Calculated surface energy, electron affinity and band gap for 17 films that contain gallium follow. Method: PBEsol, program: GPAW with local orbitals.

| crystal | crystal structure | film | surface energy (J/m²) | electron affinity (eV) | band gap (eV) |
|---|---|---|---|---|---|
| LiGaS2(110) | Pna2_1 | 10.1 Å | 0.75 | 3.15 | 1.717 |
| Ga2SbAs(11-20) | R3m | 4.2 Å | 0.50 | 3.63 | 1.293 |
| AlGa3Sb4(11-20) | P3m1 | 4.3 Å | 0.49 | 3.66 | 1.374 |
| AlGaBSb3(11-20) | P3m1 | 4.1 Å | 0.47 | 3.68 | 1.280 |
| GaAgTeSe(11-20) | P3m1 | 3.8 Å | 0.02 | 3.86 | 1.717 |
| GaSb(110) | zinc blende | 17.3 Å | 0.58 | 3.89 | 0.458 |
| GaInBiAs(11-20) | R3m | 11.0 Å | 0.49 | 3.94 | 0.372 |
| Ga3SbAs2(010) | Imm2 | 12.4 Å | 0.72 | 3.95 | 0.555 |
| AlGa2SbAs2(010) | Imm2 | 8.3 Å | 0.66 | 3.96 | 0.746 |
| AlGaInBiSb4(100) | I-4 | 12.8 Å | 0.31 | 4.16 | 0.578 |
| AlGaSbAs(11-20) | R3m | 10.5 Å | 0.63 | 4.22 | 0.515 |
| GaCuS2(11-20) | P3m1 | 5.6 Å | 0.47 | 4.35 | 0.776 |
| GaInSbAs(11-20) | P3m1 | 6.4 Å | 0.41 | 4.47 | 0.365 |
| GaCuSe2(110) | I-42d | 5.9 Å | 0.49 | 4.48 | 0.670 |
| GaAlAs2(11-20) | P3m1 | 6.0 Å | 0.74 | 4.48 | 0.836 |
| Ga2InAs3(11-20) | P3m1 | 6.2 Å | 0.67 | 4.66 | 0.291 |
| AlGa2BAs4(11-20) | P3m1 | 5.8 Å | 0.60 | 4.79 | 0.185 |

AlGa2BAs4(11-20) has the largest electron affinity, 4.79 eV. LiGaS2(110) has the smallest, 3.15 eV. Crystals with a larger electron affinity mostly have a smaller band gap. Compare GaAlAs2(11-20) and GaInBiAs(11-20): electron affinity is 4.48 eV and 3.94 eV, band gap is 0.836 eV and 0.372 eV. So GaAlAs2(11-20) has the larger electron affinity but the larger band gap. GaAgTeSe(11-20) and GaSb(110) have nearly the same electron affinity (3.86 eV, 3.89 eV) but clearly different band gap (1.717 eV, 0.458 eV).